### Calculated formation energy, density and lattice parameter a for crystals of space group I-43m

The values below were calculated, not measured. They cover formation energy, density and lattice parameter a for 10 crystals of space group I-43m and were obtained with SevenNet-l3i5 in SevenNet. The mean atomic mass was not calculated but followed from the formula.

| crystal | formation energy (eV/atom) | density (g/cm³) | mean atomic mass (u) | a (Å) |
|---|---|---|---|---|
| Li11Co2 | 0.1866 | 1.5 | 15 | 9.497 |
| K3SbS4 | −0.9078 | 2.5 | 46 | 7.877 |
| Ca4Al6O13 | −3.0464 | 2.5 | 23 | 8.875 |
| Mg11Co2 | 0.0510 | 2.5 | 30 | 10.047 |
| Na3SbS4 | −0.7734 | 2.8 | 40 | 7.224 |
| K3SbO3 | −1.5475 | 3.0 | 41 | 10.807 |
| Sr4Al6O13 | −3.0291 | 3.1 | 31 | 9.154 |
| Na3SbO3 | −1.5740 | 3.6 | 34 | 9.620 |
| Li3SbO3 | −1.7611 | 3.8 | 27 | 8.712 |
| Zn11Co2 | −0.1086 | 7.7 | 64 | 8.968 |

Of the crystals listed, K3SbO3 had the largest lattice parameter a, 10.807 Å, and Na3SbS4 the smallest lattice parameter a, 7.224 Å. No clear relation between lattice parameter a and formation energy was found in this table. Going down the group in Li3SbO3 8.712 Å, Na3SbO3 9.620 Å, K3SbO3 10.807 Å, the lattice parameter a increased at every step.